Calculated lattice parameter a and lattice parameter b of crystals of space group Pbca that contain antimony

The table below lists the lattice parameter a and lattice parameter b of 7 crystals of space group Pbca that contain antimony. All values were calculated with PBE in VASP.

| crystal | a (Å) | b (Å) |
|---|---|---|
| NiSiSb | 6.13 | 6.21 |
| CoGeSb | 6.08 | 6.29 |
| CoSiSb | 5.70 | 6.33 |
| NiSnSb | 6.53 | 6.66 |
| VIrSb | 6.33 | 7.25 |
| ZnSb | 6.28 | 7.82 |
| CdSb | 6.59 | 8.42 |

The lattice parameter a spans a range from 5.70 Å for CoSiSb up to 6.59 Å for CdSb, which mark the smallest and largest values in the set. Looking down the table, you will see that a larger lattice parameter a mostly comes with a larger lattice parameter b, although not in every case.

The trend does not hold for CoSiSb compared with NiSiSb. Although CoSiSb has the larger lattice parameter b, 6.33 Å against 6.21 Å, its lattice parameter a of 5.70 Å is smaller than the 6.13 Å of NiSiSb. There is also an exception in ZnSb relative to NiSnSb. Its lattice parameter b of 7.82 Å is larger than the 6.66 Å of NiSnSb, but its lattice parameter a of 6.28 Å is smaller than NiSnSb's 6.53 Å.